We calculate the surface energy and band gap of 9 films with (11-20) faces that contain bromine with PBEsol, using GPAW 26.7.0, and collect the results in the table below.

| crystal | crystal structure | film | surface energy (J/m²) | band gap (eV) |
|---|---|---|---|---|
| Li2BrCl(11-20) | P3m1 | 4.0 Å | 0.19 | 5.51 |
| Cs2NaBr3(11-20) | P-3m1 | 7.1 Å | 0.16 | 3.67 |
| NaAgBrCl(11-20) | R3m | 8.1 Å | 0.25 | 2.33 |
| Tl3IBr2(11-20) | P-6m2 | 9.1 Å | 0.13 | 2.24 |
| TlSbPBr(11-20) | R3m | 4.0 Å | 0.29 | 1.08 |
| Cu2SeBr(11-20) | R3m | 3.9 Å | 0.33 | 0.00 |
| Na3I2Br(11-20) | P-6m2 | 8.6 Å | 0.19 | 3.62 |
| Sn2SbBr(11-20) | P-6m2 | 8.5 Å | 0.37 | 0.00 |
| Co2PBr(11-20) | P-6m2 | 6.4 Å | 0.80 | 0.00 |

The surface energy spans from 0.13 J/m² for Tl3IBr2(11-20) to 0.80 J/m² for Co2PBr(11-20). The surface energy and the band gap tend to run in opposite directions: where the surface energy is higher, the band gap is usually smaller. A case that does not fit is the comparison of Li2BrCl(11-20) (surface energy 0.19 J/m², band gap 5.51 eV) with Tl3IBr2(11-20) (surface energy 0.13 J/m², band gap 2.24 eV), where the higher surface energy is accompanied by a larger band gap.